# Minimum direct gap, electron affinity and ionisation energy of films that contain lanthanum

For each of 10 films that contain lanthanum the table gives minimum direct gap, electron affinity and ionisation energy from PBE calculations run in CP2K 2026.2. The calculations use structures relaxed previously with PBEsol.

```
crystal	crystal structure	film	minimum direct gap (eV)	electron affinity (eV)	ionisation energy (eV)
LaH3(110)	Fm-3m	7.8 Å	0.670	2.03	2.69
LaNbSi2O8(100)	I-4m2	3.4 Å	1.211	5.53	6.74
La2SeO2(11-20)	P-3m1	8.1 Å	2.331	1.85	4.00
LaSbO4(010)	Pbcn	12.9 Å	2.619	2.48	5.09
LaYO3(11-20)	P3m1	5.7 Å	2.806	1.24	3.78
La2O3(11-20)	P-3m1	3.9 Å	3.097	1.19	3.93
La2MgTiO6(010)	P2_1/c	8.4 Å	3.116	2.75	5.82
La2ScAlO6(11-20)	R-3	11.1 Å	3.821	2.19	5.94
KLaC2O6(010)	C2/m	10.1 Å	3.911	2.25	6.12
LaCl3(0001)	P6_3/m	4.3 Å	5.297	3.15	8.35
```

The ionisation energy ranges from 2.69 eV for LaH3(110) to 8.35 eV for LaCl3(0001). On the whole, the electron affinity is larger for crystals whose ionisation energy is higher. Not every pair fits. Although the ionisation energy of La2O3(11-20) is higher than that of LaH3(110) (3.93 eV, 2.69 eV), its electron affinity, 1.19 eV, is smaller than the 2.03 eV of LaH3(110). Likewise, La2ScAlO6(11-20) has a higher ionisation energy than LaSbO4(010) (5.94 eV vs. 5.09 eV), while its electron affinity is smaller (2.19 eV vs. 2.48 eV).